The table lists mean nearest-neighbour distance and maximum zone-centre phonon frequency without LO shift for 7 crystals of two elements, calculated with PET-OMat-S in UPET.

```
crystal  structure  mean nearest-neighbour distance (Å)  max. phonon at Γ, no LO shift (cm⁻¹)
CeO      rock salt                                2.487                                 373.6
Al7Ag        Fm-3m                                2.865                                 308.4
SiGe2         P3m1                                2.435                                 390.3
DyAs     rock salt                                2.912                                 145.6
NdTe     rock salt                                3.181                                 144.4
Sr4As3       I-43d                                3.146                                 143.7
W6Mo          C2/m                                2.754                                 231.2
```

The maximum zone-centre phonon frequency without LO shift ranges from 143.7 cm⁻¹ for Sr4As3 to 390.3 cm⁻¹ for SiGe2. Where the maximum zone-centre phonon frequency without LO shift is higher, the mean nearest-neighbour distance is mostly smaller. Al7Ag departs from this. Its maximum zone-centre phonon frequency without LO shift is higher than that of W6Mo (308.4 cm⁻¹ against 231.2 cm⁻¹), yet its mean nearest-neighbour distance is larger (2.865 Å against 2.754 Å).